**Calculated volume per atom, density of states at the Fermi level and formation energy of crystals that contain titanium**

The table below lists the volume per atom, density of states at the Fermi level and formation energy of 11 crystals that contain titanium, which we calculate with PBE+D3(BJ) in the unnamed code. Unlike the other values, the mean atomic mass follows from the formula and requires no calculation.

| crystal | structure | volume per atom (Å³) | mean atomic mass (u) | DOS at the Fermi level (states/eV per atom) | formation energy (eV/atom) |
|---|---|---|---|---|---|
| Ti2Te3Se | P3m1 | 24.9 | 92.92 | 0.4 | -0.68 |
| TiWTe2S2 | P3m1 | 21.1 | 91.84 | 0.5 | -0.70 |
| MgTiP2Te6 | C2 | 27.9 | 89.97 | 0.6 | -0.25 |
| TiSnSe4 | P-3m1 | 23.2 | 80.41 | 0.2 | -0.70 |
| ZrTiSe4 | P2/m | 22.4 | 75.83 | 0.2 | -1.22 |
| TiWSeS3 | P3m1 | 18.4 | 67.81 | 0.3 | -1.02 |
| TiSnSe2S2 | Pm | 22.3 | 64.77 | 0.2 | -0.79 |
| TiMoSe2S2 | P-6m2 | 19.0 | 60.98 | 0.2 | -0.95 |
| MgTiP2Se6 | C2 | 22.5 | 60.79 | 0.6 | -0.54 |
| TiSeS | P3m1 | 19.4 | 52.97 | 0.2 | -1.26 |
| MgTiP2S6 | C2 | 19.5 | 32.65 | 0.4 | -0.81 |

The volume per atom is largest for MgTiP2Te6, at 27.9 Å³, and smallest for TiWSeS3, at 18.4 Å³. The table shows a general tendency for the volume per atom to increase along with the formation energy, although not in every case. The tendency does not hold for MgTiP2S6 and ZrTiSe4. With -0.81 eV/atom against -1.22 eV/atom, MgTiP2S6 has the higher formation energy, yet its volume per atom is smaller: 19.5 Å³ against 22.4 Å³. The 6 crystals that contain sulfur have a mean volume per atom of 19.9 Å³, the others a mean of 24.2 Å³. The volume per atom increases steadily along MgTiP2S6 19.5 Å³, MgTiP2Se6 22.5 Å³, MgTiP2Te6 27.9 Å³, where one element moves down its group of the periodic table.